Work function and surface energy across films that contain silicon

Below are 6 films that contain silicon with their work function and surface energy, calculated with rev-vdW-DF2 using CP2K 2026.2.

```
crystal,crystal structure,film,work function (eV),surface energy (J/m²)
WSi2(001),I4/mmm,11.7 Å,4.7,2.697
WSiGe(110),I4mm,4.6 Å,4.8,2.061
Pt2SiGe(010),Pmc2_1,18.1 Å,4.9,1.882
PdPtSi2(100),Pmn2_1,7.1 Å,5.0,1.688
PtIrSi2(100),Pmn2_1,7.1 Å,5.1,2.247
Pt2Si(101),I4/mmm,9.8 Å,5.3,1.647
```

The work function mostly goes down as the surface energy goes up. The tendency does not hold for PtIrSi2(100) and Pt2SiGe(010). With 2.247 J/m², PtIrSi2(100) has a higher surface energy than Pt2SiGe(010) (1.882 J/m²), while its work function, 5.1 eV, is larger than that of Pt2SiGe(010) (4.9 eV). The surface energy is highest for WSi2(001) (2.697 J/m²) and lowest for Pt2Si(101) (1.647 J/m²).